## Crystals of space group P4/mmm: maximum atomic spin moments

None of the numbers in this table were measured. They are the maximum atomic spin moments of 11 crystals of space group P4/mmm, computed with LAK in VASP. The crystal structures used here had been relaxed beforehand with a different method, PBE. One column is different in kind: the mean atomic mass is simply worked out from the formula of each crystal.

| crystal | max. spin moment of an atom (μB) | mean atomic mass (u) |
|---|---|---|
| Sr2ZrVO6 | 1.002 | 41.3 |
| SrCaMn2O6 | 2.834 | 33.4 |
| Fe2Co2N | 2.903 | 48.7 |
| FeNi | 3.006 | 57.3 |
| CaFeCO2 | 3.039 | 28.0 |
| SrFeCO2 | 3.124 | 37.5 |
| Fe3Co2Ni | 3.158 | 57.3 |
| BaFeCO2 | 3.261 | 47.4 |
| Mn2FePt | 4.069 | 90.2 |
| MnHg3 | 4.351 | 164.2 |
| NaEuCd2 | 6.557 | 99.9 |

There is a general tendency in the table for a larger maximum atomic spin moment to go along with a higher mean atomic mass. Compare CaFeCO2 and Sr2ZrVO6: the maximum atomic spin moment is larger for CaFeCO2 (3.039 μB, against 1.002 μB), while the mean atomic mass is lower (28.0 u, against 41.3 u).

A calculation of this sort does not reveal whether all of these crystals can be synthesised. Several may exist only on paper.